**Computed elastic constant C33, elastic constant C13 and elastic constant C44 for a set of crystals that contain nickel**

Calculations with EAM in LAMMPS gave the elastic constant C33, elastic constant C13 and elastic constant C44 of 10 crystals that contain nickel, which the table reports. The mean atomic mass is taken from the formula, not calculated.

```
crystal     structure  C33 (GPa)  C13 (GPa)  mean atomic mass (u)  C44 (GPa)
Ni2Au          I4/mmm      155.1     137.76                   105       83.4
Ni2Cu5           R-3m      281.0      85.82                    62       48.9
Fe8Co7Ni       P4/mmm      209.7     163.98                    57      125.7
FeNi           P4/mmm      171.1     123.12                    57      102.0
Fe4Co3Ni       P4/mmm      199.2     158.42                    57      122.6
Al4CoNi2Pt     I4/mmm      174.6     116.52                    60       57.7
Fe5Co4Ni       P4/mmm      203.0     160.10                    57      123.7
Fe5Co4Ni         R-3m      342.4      92.62                    57       55.7
Ni2Pd           P-6m2      227.8      80.58                    75       38.5
Al5Ni          P4/mmm       93.8      65.49                    32       36.4
```

In the table, the elastic constant C13 of Fe8Co7Ni (163.98 GPa) is the highest, and that of Al5Ni (65.49 GPa) the lowest. In most cases, a higher elastic constant C44 goes with a higher elastic constant C13.

FeNi and Ni2Au depart from this tendency. The elastic constant C44 of FeNi is higher (102.0 GPa against 83.4 GPa), but its elastic constant C13 is lower (123.12 GPa against 137.76 GPa). For the 5 crystals that contain iron, the mean elastic constant C13 is 139.65 GPa. The remaining entries average 97.23 GPa.